**Single layers: effective hole mass, minimum direct gap and effective electron mass**

Listed here are 14 single layers and their effective hole mass, minimum direct gap and effective electron mass, each value calculated by FLEUR with PBEsol. Relaxation of the structures was done earlier, with PBE.

| crystal | hole mass (mₑ) | minimum direct gap (eV) | electron mass (mₑ) |
|---|---|---|---|
| In2SeS | 4.40 | 1.538 | 0.205 |
| SbI3 | 1.66 | 2.333 | 0.481 |
| AlN | 1.48 | 3.674 | 0.473 |
| GaN | 1.21 | 2.492 | 0.229 |
| ZnCl2 | 1.08 | 4.398 | 0.426 |
| MgCl2 | 0.99 | 5.911 | 0.393 |
| AsI3 | 0.85 | 2.297 | 0.451 |
| ZrTiPtS6 | 0.43 | 1.182 | 1.379 |
| SnSe2 | 0.36 | 1.050 | 0.324 |
| HfS2 | 0.25 | 1.986 | 0.420 |
| ZrHfTiS6 | 0.21 | 1.065 | 0.527 |
| ScSnSbTe4 | 0.19 | 0.604 | 0.193 |
| HfSe2 | 0.17 | 1.433 | 0.320 |
| ZrSe2 | 0.17 | 1.087 | 0.356 |

Effective electron mass and minimum direct gap are not clearly related here. Effective electron mass spans from 0.193 mₑ for ScSnSbTe4 to 1.379 mₑ for ZrTiPtS6.